## Calculated gap between filled and empty levels and maximum atomic spin moment of point defects in crystals that contain nitrogen

This table holds calculated gap between filled and empty levels and maximum atomic spin moment for 15 point defects in crystals that contain nitrogen. The method was LDA, and the program was SIESTA 5.4.2. Geometry relaxation was done separately, using r2SCAN.

| crystal | crystal structure | defect | gap between filled and empty levels (eV) | max. spin moment of an atom (μB) |
|---|---|---|---|---|
| ZnN6 | C2 | Cl interstitial, cell of 29 atoms | 0.114 | 0.2 |
| Ge2SiN4 | I-42d | N interstitial, cell of 29 atoms | 0.060 | 0.4 |
| Mg2InSbN4 | Pmn2_1 | Na-doped, cell of 64 atoms | 0.000 | 0.5 |
| Hf3Si3N8 | C2 | In-doped, cell of 28 atoms | 0.000 | 0.2 |
| AlIn3N4 | P3m1 | In vacancy (site 3 of 3), cell of 31 atoms | 0.000 | 0.6 |
| SiGe5N8 | Pm | Ge vacancy (site 3 of 5), cell of 27 atoms | 0.000 | 0.8 |
| SiGe2Sn3N8 | Pm | 12.5% C | 0.000 | 0.7 |
| Si3Ge3N8 | C2 | Al-doped, cell of 28 atoms | 0.000 | 0.1 |
| Zr3Hf3N4O6 | Cm | 16.7% V | 0.029 | 1.0 |
| ScAlN2 | R3m | Sc vacancy, cell of 27 atoms | 0.567 | 0.7 |
| YInN2 | Cmmm | 6.25% C | 0.000 | 0.3 |
| AlBN2 | Pmc2_1 | N vacancy (next to 2 Al and 2 B), cell of 63 atoms | 0.194 | 0.2 |
| GeN2 | Pa-3 | O-doped, cell of 24 atoms | 0.448 | 0.6 |
| BN | wurtzite | B interstitial, cell of 49 atoms | 0.240 | 0.5 |
| ScAl2Ga3N6 | Cm | 5.56% C | 0.466 | 0.6 |

Split the table by whether the crystals contain aluminium. The 4 that do have a mean gap between filled and empty levels of 0.307 eV. The others have 0.081 eV. No clear trend links the gap between filled and empty levels to the maximum atomic spin moment here.